# Lattice parameter a, density of states near the Fermi level and Fermi velocity across crystals with the bcc structure

The table below covers 6 crystals with the bcc structure and gives the lattice parameter a, density of states near the Fermi level and Fermi velocity of each. revTPSS calculations in VASP supply every value.

```
crystal  a (Å)  DOS within 0.2 eV of the Fermi level (states/eV per atom)  mean Fermi velocity (×10⁵ m/s)
Ir       3.076                                                        2.4                           2.975
Ti       3.212                                                        2.2                           3.096
Zr       3.544                                                        1.7                           4.144
Fe       2.798                                                        0.9                           4.164
Na       4.159                                                        0.5                          10.581
W        3.142                                                        0.4                           8.283
```

- The Fermi velocity and the density of states near the Fermi level tend to move in opposite directions: a higher Fermi velocity usually comes with a lower density of states near the Fermi level.
- Na breaks the pattern relative to W. Its Fermi velocity is higher (10.581 ×10⁵ m/s against 8.283 ×10⁵ m/s), while its density of states near the Fermi level is higher (0.5 states/eV per atom against 0.4 states/eV per atom).
- Na has the highest Fermi velocity in the table, at 10.581 ×10⁵ m/s, and Ir has the lowest, at 2.975 ×10⁵ m/s.